# Densities of states near the Fermi level across crystals that contain aluminium

What follows is a table of 10 crystals that contain aluminium. The densities of states near the Fermi level in it were calculated at the LDA level with SIESTA 5.4.2. Before these calculations, the structures had been relaxed with a different method, PBE+D3(BJ). Unlike the other columns, the mean atomic mass is simply worked out from the formula.

```
crystal      structure  mean atomic mass (u)  DOS within 0.2 eV of the Fermi level (states/eV per atom)
Al2B2PN3           R3m                 18.57                                                       0.07
AlB3AsN3          Pmm2                 22.04                                                       0.11
AlB3P2N2          P3m1                 18.67                                                       0.16
Al4Te3Se3         P2/m                 72.76                                                       0.18
Al4As2PN          Pmm2                 37.84                                                       0.21
Al2B2PN3          P3m1                 18.57                                                       0.22
AlP3N4            Imm2                 21.99                                                       0.23
AlB4As5           Fmm2                 44.48                                                       0.24
Zr2AlPd3Cl2      I-4m2                 74.95                                                       0.55
TiAlPd4I2         Imm2                 94.29                                                       0.76
```

Mean atomic mass and density of states near the Fermi level broadly move in the same direction in this set: a higher mean atomic mass tends to come with a higher density of states near the Fermi level. For AlB3AsN3 and Al2B2PN3 (P3m1), the mean atomic mass is 22.04 u and 18.57 u, and the density of states near the Fermi level is 0.11 states/eV per atom and 0.22 states/eV per atom. Here the crystal with the higher mean atomic mass has the lower density of states near the Fermi level, against the tendency. We see the same kind of exception with Al4Te3Se3 and AlP3N4. Although the mean atomic mass of Al4Te3Se3 is higher (72.76 u against 21.99 u), its density of states near the Fermi level is lower: 0.18 states/eV per atom for Al4Te3Se3 versus 0.23 states/eV per atom for AlP3N4. Averaged over the 6 crystals that contain nitrogen, the density of states near the Fermi level comes to 0.17 states/eV per atom, compared with 0.43 states/eV per atom for the remaining ones. If you sort by density of states near the Fermi level, TiAlPd4I2 comes out on top with 0.76 states/eV per atom and Al2B2PN3 (R3m) at the bottom with 0.07 states/eV per atom.